Below are the volume per atom, density and formation energy of 13 crystals of three elements. We calculated them with SevenNet-0, using SevenNet. Unlike the other values, the mean atomic mass is simply worked out from the formula.

```
crystal              mean atomic mass (u)  volume per atom (Å³)  density (g/cm³)  formation energy (eV/atom)
NaNbO3 (R3c)                           33                12.576             4.33                     -2.4525
GaSb2As3 (P3m1)                        90                30.484             4.88                     -0.0420
Al4Sb3P (Amm2)                         63                27.438             3.81                     -0.2447
KAgO (half-Heusler)                    54                19.401             4.65                     -0.3931
Ta8Nb2B5 (C2/m)                       112                14.968            12.48                     -0.5073
GeSnO4 (P2_1/m)                        43                12.560             5.63                     -1.5830
HfW3N4 (Cmmm)                          98                10.530            15.49                     -0.4359
VFeNi6 (Cmmm)                          57                11.053             8.62                     -0.1301
Sr5P3O12 (P-1)                         36                13.043             4.60                     -2.3295
YAlO3 (R-3c)                           33                10.410             5.23                     -3.3199
MgHgSe2 (R3m)                          96                28.860             5.51                     -0.7095
Mg5CuO6 (C2/m)                         23                 9.701             4.01                     -2.3374
CoNi2W (Pmmm)                          90                12.066            12.39                     -0.0616
```

HfW3N4 has the highest density in the table, at 15.49 g/cm³. Al4Sb3P has the lowest density, at 3.81 g/cm³. Compare the mean atomic mass with the density. In most cases the crystal whose mean atomic mass is higher also has the higher density.

Al4Sb3P and YAlO3 break the pattern. With 63 u against 33 u, Al4Sb3P has the higher mean atomic mass. Its density of 3.81 g/cm³ is lower than the 5.23 g/cm³ of YAlO3. Al4Sb3P is the less dense crystal, though its atoms are heavier. That comes down to volume. Each atom occupies 27.438 Å³ in Al4Sb3P and 10.410 Å³ in YAlO3. Mass divided by volume per atom gives the density. 6 crystals in the table contain oxygen. Their mean density is 4.74 g/cm³. The rest average 9.03 g/cm³.